## Surface energy and mean nearest-neighbour distance in a set of films with (110) faces

This table reports calculated surface energy and mean nearest-neighbour distance for 12 films with (110) faces. The calculations were made with PET-OMat-S in UPET.

```
crystal        crystal structure    film  surface energy (J/m²)  mean nearest-neighbour distance (Å)
HgTe(110)            zinc blende   9.4 Å                   0.09                                2.809
ZnSe2(110)                  Pa-3   9.0 Å                   0.25                                2.445
Cd(110)                   I4/mmm  13.6 Å                   0.26                                2.991
CrAu4(110)                  I4/m  13.9 Å                   1.04                                2.819
ZrHfCN(110)               P4/mmm   6.9 Å                   1.38                                2.267
NiCu3(110)                  Pmmm   8.2 Å                   1.58                                2.490
WMoN2(110)                  I4mm   6.0 Å                   1.77                                2.019
Al4GaCo5(110)             P4/mmm   8.0 Å                   1.93                                2.440
Fe2PdPt(110)              P4/mmm   5.8 Å                   2.01                                2.639
Pt3Ir(110)                P4/mmm   5.9 Å                   2.07                                2.707
CoPt(110)                 P4/mmm   9.5 Å                   2.18                                2.608
VNi2(110)                   Immm  10.2 Å                   2.33                                2.450
```

No clear trend links the mean nearest-neighbour distances in the table to the surface energies. ZnSe2(110) and VNi2(110) are almost alike in mean nearest-neighbour distance, at 2.445 Å and 2.450 Å, while their surface energy differs clearly, being 0.25 J/m² for ZnSe2(110) and 2.33 J/m² for VNi2(110).